# Young's modulus and minimum direct gap for a set of crystals that contain oxygen

For 7 crystals that contain oxygen, the table gives Young's modulus and minimum direct gap. The values come from optB88-vdW calculations that I run in SIESTA 5.4.2.

\begin{tabular}{lrrr}
\hline
crystal & structure & Young's modulus (GPa) & minimum direct gap (eV) \\
\hline
Mg3ZnO4 & Cmmm & 259.72 & 3.368 \\
TiO2 & P4\_2/mnm & 267.19 & 1.779 \\
Cu2O & Pn-3m & 11.41 & 0.506 \\
KTaO3 & cubic perovskite & 314.14 & 2.724 \\
Mg4SiPbO8 & F-43m & 172.13 & 1.479 \\
Ba2ZrPbO6 & Fm-3m & 198.56 & 1.751 \\
Mg4SiSnO8 & F-43m & 203.59 & 2.909 \\
\hline
\end{tabular}

The Young's modulus is highest for KTaO3, at 314.14 GPa, and lowest for Cu2O, at 11.41 GPa. The minimum direct gap and the Young's modulus mostly go together. A larger minimum direct gap usually comes with a higher Young's modulus. Against this tendency, Mg3ZnO4 has a larger minimum direct gap than KTaO3 (3.368 eV against 2.724 eV) and yet a lower Young's modulus (259.72 GPa against 314.14 GPa). Mg4SiSnO8 and TiO2 break the trend too: Mg4SiSnO8 has the larger minimum direct gap (2.909 eV against 1.779 eV), yet its Young's modulus of 203.59 GPa is lower than the 267.19 GPa of TiO2.